**Formation energy, minimum optical phonon frequency, mean nearest-neighbour distance and maximum zone-centre phonon frequency without LO shift results for crystals of three elements**

For 8 crystals of three elements, the formation energy, minimum optical phonon frequency, mean nearest-neighbour distance and maximum zone-centre phonon frequency without LO shift were calculated at the MACE-MPA-0 level in MACE 0.3.16. The results are tabulated below.

| crystal | formation energy (eV/atom) | min. optical phonon at Γ (cm⁻¹) | mean nearest-neighbour distance (Å) | max. phonon at Γ, no LO shift (cm⁻¹) |
|---|---|---|---|---|
| TaV2N3 (P-6m2) | -0.96 | 101 | 2.11 | 422 |
| Mn3Cr3Ge2 (P-6m2) | -0.02 | -41 | 2.50 | 260 |
| MgGeP2 (I-42d) | -0.32 | 105 | 2.40 | 340 |
| Nb2PtRu (P4/mmm) | -0.37 | 70 | 2.80 | 182 |
| Ga6Sb5As (P3m1) | -0.18 | 29 | 2.63 | 227 |
| Au2PbO4 (I4_1/a) | -0.64 | 51 | 2.12 | 567 |
| Li7AgO4 (P-43m) | -1.59 | -50 | 2.06 | 580 |
| MnPtAs (P4_2/mmc) | -0.22 | 51 | 2.62 | 230 |

The highest formation energy in the table belonged to Mn3Cr3Ge2, at -0.02 eV/atom, and the lowest to Li7AgO4, at -1.59 eV/atom. In most cases, the crystals with the larger mean nearest-neighbour distance also showed the higher formation energy. Against the tendency, Nb2PtRu shows a larger mean nearest-neighbour distance than Mn3Cr3Ge2 (2.80 Å vs. 2.50 Å), while its formation energy is lower (-0.37 eV/atom vs. -0.02 eV/atom).

Where the table listed a negative phonon frequency, this stood for an imaginary frequency. The structure in question was therefore not stable as given.